Crystals of space group I4_1/a: birefringence, minimum optical phonon frequency and mean nearest-neighbour distance

Below are the birefringence, minimum optical phonon frequency and mean nearest-neighbour distance of 12 crystals of space group I4_1/a. The values are results of PBEsol calculations carried out with the unnamed plane-wave code.

```
crystal  birefringence, extraordinary less ordinary index  min. optical phonon at Γ (cm⁻¹)  mean nearest-neighbour distance (Å)
MgMoO4                                               0.01                           116.84                                1.858
ThGeO4                                               0.00                           111.20                                1.878
BaWO4                                                0.00                            58.67                                1.942
LaNbO4                                              -0.05                            78.87                                1.969
LuSbO4                                              -0.05                            40.06                                1.971
HfGeO4                                              -0.07                           139.94                                1.838
YVO4                                                -0.10                           148.31                                1.825
ZrHfO4                                              -0.12                            83.69                                2.064
ScNbO4                                              -0.13                           104.01                                1.929
NbBiO4                                              -0.14                            70.85                                1.964
Li4HN                                               -0.14                           174.11                                1.926
ScVO4                                               -0.17                           173.79                                1.803
```

The minimum optical phonon frequency is highest for Li4HN (174.11 cm⁻¹) and lowest for LuSbO4 (40.06 cm⁻¹). Crystals with a higher minimum optical phonon frequency mostly have a smaller mean nearest-neighbour distance. This does not hold for ZrHfO4 and BaWO4: ZrHfO4 has the higher minimum optical phonon frequency of the two, 83.69 cm⁻¹ compared with 58.67 cm⁻¹, while its mean nearest-neighbour distance of 2.064 Å is larger than the 1.942 Å of BaWO4.